**Minimum direct gaps for a set of crystals of two elements**

Below are minimum direct gaps for 16 crystals of two elements. These are calculated values, obtained with LDA in Quantum ESPRESSO. The crystal structures were relaxed beforehand with r2SCAN+D3(BJ). The atomic mass column is taken from the formula. It was not calculated.

\begin{tabular}{lrrr}
\hline
crystal & structure & minimum direct gap (eV) & mean atomic mass (u) \\
\hline
CrO3 & Ama2 & 1.86 & 25.00 \\
HfS3 & P2\_1/m & 1.04 & 68.67 \\
ZrS2 & CdI2 type & 1.39 & 51.78 \\
CdBr2 & R-3m & 2.64 & 90.74 \\
InSe & C2/m & 1.11 & 96.90 \\
ScCl3 & R-3 & 3.67 & 37.83 \\
SeI2 & rutile & 0.81 & 110.92 \\
H2O & P4\_2nm & 5.58 & 6.00 \\
PtO2 & CdI2 type & 1.86 & 75.69 \\
MgCl2 & Pmma & 4.07 & 31.74 \\
InSe & P6\_3/mmc & 0.21 & 96.90 \\
MoS2 & P6\_3/mmc & 1.63 & 53.36 \\
SnI4 & P-43m & 0.77 & 125.26 \\
PBr3 & P6\_3 & 2.93 & 67.67 \\
H2O & Cmc2\_1 & 5.68 & 6.00 \\
GaS & P-6m2 & 1.51 & 50.89 \\
\hline
\end{tabular}

H2O (Cmc2_1) has the largest minimum direct gap in the table, at 5.68 eV. InSe (P6_3/mmc) has the smallest, at 0.21 eV. The mean atomic mass and the minimum direct gap tend to move in opposite directions in this table. An exception: CdBr2 has a higher mean atomic mass than ZrS2 (90.74 u against 51.78 u), yet its minimum direct gap of 2.64 eV is larger than the 1.39 eV of ZrS2. Another case is PBr3 compared with GaS. PBr3 has the higher mean atomic mass of the two, 67.67 u, while GaS has 50.89 u. However, the minimum direct gap of PBr3 is 2.93 eV, which is larger than the value for GaS, 1.51 eV. The 3 crystals that contain selenium have a mean minimum direct gap of 0.71 eV. The others have a mean of 2.66 eV.